### Table of surface energy, density of states near the Fermi level, net spin moment per atom and work function for films with (001) faces

The table below lists the surface energy, density of states near the Fermi level, net spin moment per atom and work function of 9 films with (001) faces, all calculated with PBEsol in VASP.

```
crystal        crystal structure    film  surface energy (J/m²)  DOS within 0.2 eV of the Fermi level (states/eV per atom)  net moment per atom (μB)  work function (eV)
MnFe2Co2(001)               C2/m  13.3 Å                  2.920                                                        1.1                      2.09               4.375
Fe2Ni(001)                  Cmcm   5.1 Å                  2.703                                                        1.1                      2.07               4.544
CrFe2(001)                  Fmmm  11.8 Å                  2.939                                                        1.1                      1.25               4.825
CoPt(001)                   Pmma  13.7 Å                  2.113                                                        1.2                      1.17               5.404
CoRh(001)                   C2/m  11.8 Å                  2.625                                                        1.4                      1.17               4.935
MnCu2Sn(001)                Cmcm   8.6 Å                  1.183                                                        0.5                      0.93               4.385
MnSi(001)                  P2_13   9.0 Å                  2.466                                                        0.6                      0.76               4.342
Ti2CrN3(001)                Immm  13.1 Å                  2.793                                                        0.4                      0.35               3.454
Sr2CrO4(001)              I4/mmm  12.6 Å                  0.648                                                        0.4                      0.28               2.550
```

The density of states near the Fermi level and the net spin moment per atom tend to rise together: most crystals with a higher density of states near the Fermi level also have a larger net spin moment per atom. Not every pair follows this rule. With 1.4 states/eV per atom against 1.1 states/eV per atom, CoRh(001) has a higher density of states near the Fermi level than MnFe2Co2(001), but its net spin moment per atom is smaller: 1.17 μB compared with 2.09 μB. CoPt(001) and Fe2Ni(001) also do not follow the tendency. Of the two, CoPt(001) has the higher density of states near the Fermi level, 1.2 states/eV per atom against 1.1 states/eV per atom. Its net spin moment per atom, however, is smaller, at 1.17 μB against 2.07 μB for Fe2Ni(001). Among the crystals in the table, MnFe2Co2(001) has the largest net spin moment per atom, at 2.09 μB, and Sr2CrO4(001) the smallest, at 0.28 μB. The mean net spin moment per atom is 1.80 μB among the 3 crystals that contain iron and 0.78 μB among those that do not.